Listed below are the substitution energy and distance to the site's neighbours of 14 iron-doped crystals, as calculated in SevenNet 0.13.0 with SevenNet-0.

| crystal | crystal structure | defect | substitution energy (eV) | mean distance to neighbours (Å) |
|---|---|---|---|---|
| Ti3Ir | Pm-3n | Fe-doped, cell of 32 atoms | 1.888 | 2.747 |
| AlGaIn2N4 | P2_1 | Fe-doped, cell of 32 atoms | 1.952 | 2.018 |
| Al6CuAg | P4/mmm | Fe-doped, cell of 32 atoms | -0.730 | 2.719 |
| MgRuSn4 | I4/mcm | Fe-doped, cell of 24 atoms | 1.035 | 2.839 |
| Sn3Se4S2 | – | Fe-doped, sheet, cell of 27 atoms | 0.597 | 2.369 |
| Li3Al2 | R-3m | Fe-doped, +1% biaxial strain in the (0001) plane, cell of 35 atoms | 1.092 | 2.878 |
| ZnAg2I4 | Pmn2_1 | Fe-doped, cell of 28 atoms | 1.431 | 2.617 |
| Li3Al2Pd3 | Pmm2 | Fe-doped, cell of 32 atoms | 1.544 | 2.685 |
| PdPtSi2 | P2_1/m | Fe-doped, −3% biaxial strain in the (010) plane, cell of 32 atoms | 0.168 | 2.582 |
| CoNiB | Ima2 | Fe-doped, cell of 24 atoms | -0.110 | 2.465 |
| Pt2Si | Fmmm | Fe-doped, +1.2% biaxial strain in the (110) plane, cell of 24 atoms | 0.723 | 2.678 |
| ZrTi2CN2 | I4/mmm | Fe-doped, cell of 30 atoms | 3.614 | 2.269 |
| Pt4Se7S | – | Fe-doped, sheet, cell of 24 atoms | 0.160 | 2.394 |
| Au5Sn | R32 | Fe-doped, cell of 24 atoms | 1.037 | 2.901 |

There is no evident relation in this table between the distance to the site's neighbours of a crystal and its substitution energy. The substitution energy ranges from -0.730 eV for Fe-doped Al6CuAg to 3.614 eV for Fe-doped ZrTi2CN2.

Energies are reported for neutral defects, the atoms being exchanged with the pure elements.